### Computed change in volume per atom, maximum gap near the Fermi level and distance to the site's neighbours for a set of point defects in crystals that contain tellurium

The following table holds the change in volume per atom, maximum gap near the Fermi level and distance to the site's neighbours of 10 point defects in crystals that contain tellurium. The values come from calculations in VASP with PBEsol.

```
crystal      crystal structure                      defect  change in volume (%)  max. gap near the Fermi level (eV)  mean distance to neighbours (Å)
Be4Te3Se                 P-43m  Bi-doped, cell of 32 atoms                   0.3                                 1.2                             2.46
MgCd2HgTe4                  Cm                      25% Cu                  -4.5                                 0.5                             2.57
MgTe                  wurtzite  Se-doped, cell of 36 atoms                  -1.3                                 2.3                             2.61
MgCd2Te3                  Imm2  Zn-doped, cell of 30 atoms                  -1.2                                 1.1                             2.65
Cd3Te2Se                 I-4m2                      20% Cl                   1.0                                 0.5                             2.82
CdTe                  wurtzite  In-doped, cell of 36 atoms                   1.1                                 0.5                             2.90
Na2Li2TeSe                 R3m                    12.5% Zn                  -1.1                                 1.5                             3.12
SnPbTe2                   R-3m                    14.3% Tl                   0.1                                 0.3                             3.25
Sc2Sb2Te5Se                 Cm  Sn-doped, cell of 30 atoms                   3.7                                 0.3                             3.29
K4TeSe                    R-3m                       25% I                   5.2                                 1.8                             3.66
```

Of all entries, K4TeSe with 25% I has the largest distance to the site's neighbours (3.66 Å) and Bi-doped Be4Te3Se the smallest distance to the site's neighbours (2.46 Å). In most cases, a larger distance to the site's neighbours goes with a larger change in volume per atom. Zn-doped MgCd2Te3 and Bi-doped Be4Te3Se depart from this tendency. The distance to the site's neighbours of Zn-doped MgCd2Te3 is larger (2.65 Å against 2.46 Å), but its change in volume per atom is smaller (-1.2 % against 0.3 %).